# Calculated density of states near the Fermi level and surface energy of films that contain molybdenum

We report here the density of states near the Fermi level and surface energy of 8 films that contain molybdenum. Each value comes from a PBEsol calculation run in Quantum ESPRESSO.

```
crystal	crystal structure	film	DOS within 0.2 eV of the Fermi level (states/eV per atom)	surface energy (J/m²)
MoB2(10-11)	P6/mmm	4.1 Å	0.614	1.8
MoB4(110)	Immm	10.1 Å	0.242	2.3
NbWMo(100)	Fmm2	4.8 Å	1.411	3.6
TiMo2Si6(001)	C222	12.9 Å	0.457	2.3
IrMo(11-20)	WC type	6.9 Å	1.121	3.5
Co2MoB4(001)	Immm	6.2 Å	0.617	2.7
Ni2Mo(001)	Immm	15.2 Å	0.955	2.9
TaMoN2(100)	Imm2	4.3 Å	0.722	2.9
```

When the crystals are compared pairwise, the one with the higher density of states near the Fermi level mostly has the higher surface energy too. Not every pair follows the rule. For MoB2(10-11) the density of states near the Fermi level is 0.614 states/eV per atom and for MoB4(110) it is 0.242 states/eV per atom, yet the surface energy of MoB2(10-11) (1.8 J/m²) is lower than that of MoB4(110) (2.3 J/m²).

Among these crystals, NbWMo(100) has the highest density of states near the Fermi level (1.411 states/eV per atom), while MoB4(110) has the lowest (0.242 states/eV per atom). Among the entries, 3 contain boron. Their mean density of states near the Fermi level is 0.491 states/eV per atom, compared with 0.933 states/eV per atom for the rest. The density of states near the Fermi level is almost equal for MoB2(10-11) (0.614 states/eV per atom) and Co2MoB4(001) (0.617 states/eV per atom), whereas the surface energy is 1.8 J/m² for the former and 2.7 J/m² for the latter.